**Calculated linear thermal expansion coefficient at 300 K and c-axis product of resistivity and mean free path of crystals that contain nickel**

The following table summarises calculated linear thermal expansion coefficient at 300 K and c-axis product of resistivity and mean free path for 11 crystals that contain nickel, obtained with PBEsol in VASP.

```json
[
  {"crystal": "CoNiSi4 (P4/mmm)", "linear thermal expansion at 300 K (×10⁻⁶/K)": 8.3, "c-axis product of resistivity and mean free path (×10⁻¹⁶ Ω m²)": 15.621},
  {"crystal": "Al3CoNiRu (P4mm)", "linear thermal expansion at 300 K (×10⁻⁶/K)": 9.2, "c-axis product of resistivity and mean free path (×10⁻¹⁶ Ω m²)": 25.925},
  {"crystal": "HfNiRuSi2 (I-4m2)", "linear thermal expansion at 300 K (×10⁻⁶/K)": 7.7, "c-axis product of resistivity and mean free path (×10⁻¹⁶ Ω m²)": 8.654},
  {"crystal": "Al2NiRu (P4/mmm)", "linear thermal expansion at 300 K (×10⁻⁶/K)": 9.1, "c-axis product of resistivity and mean free path (×10⁻¹⁶ Ω m²)": 17.336},
  {"crystal": "TaNi2 (I4/mmm)", "linear thermal expansion at 300 K (×10⁻⁶/K)": 8.1, "c-axis product of resistivity and mean free path (×10⁻¹⁶ Ω m²)": 14.906},
  {"crystal": "CaNi2Si2 (I4/mmm)", "linear thermal expansion at 300 K (×10⁻⁶/K)": 11.8, "c-axis product of resistivity and mean free path (×10⁻¹⁶ Ω m²)": 10.960},
  {"crystal": "NbNi3 (I4/mmm)", "linear thermal expansion at 300 K (×10⁻⁶/K)": 8.9, "c-axis product of resistivity and mean free path (×10⁻¹⁶ Ω m²)": 19.075},
  {"crystal": "Al2Ni (P-3m1)", "linear thermal expansion at 300 K (×10⁻⁶/K)": 13.6, "c-axis product of resistivity and mean free path (×10⁻¹⁶ Ω m²)": 8.833},
  {"crystal": "NiCu (R-3m)", "linear thermal expansion at 300 K (×10⁻⁶/K)": 11.7, "c-axis product of resistivity and mean free path (×10⁻¹⁶ Ω m²)": 11.058},
  {"crystal": "Co2NiSi3 (P4/mmm)", "linear thermal expansion at 300 K (×10⁻⁶/K)": 14.4, "c-axis product of resistivity and mean free path (×10⁻¹⁶ Ω m²)": 14.782},
  {"crystal": "CaNi2P2 (I4/mmm)", "linear thermal expansion at 300 K (×10⁻⁶/K)": 12.8, "c-axis product of resistivity and mean free path (×10⁻¹⁶ Ω m²)": 9.730}
]
```

At 25.925 ×10⁻¹⁶ Ω m², the c-axis product of resistivity and mean free path of Al3CoNiRu is largest among these crystals, and at 8.654 ×10⁻¹⁶ Ω m², that of HfNiRuSi2 is smallest. Within this set, the linear thermal expansion coefficient at 300 K of a crystal gives little indication of its c-axis product of resistivity and mean free path. The 3 crystals that contain cobalt have a mean c-axis product of resistivity and mean free path of 18.776 ×10⁻¹⁶ Ω m², while the mean for the remaining crystals is 12.569 ×10⁻¹⁶ Ω m². Comparing Al3CoNiRu with Al2NiRu is instructive here: their linear thermal expansion coefficient at 300 K differs only slightly, 9.2 ×10⁻⁶/K against 9.1 ×10⁻⁶/K, while their c-axis product of resistivity and mean free path is clearly different, 25.925 ×10⁻¹⁶ Ω m² against 17.336 ×10⁻¹⁶ Ω m².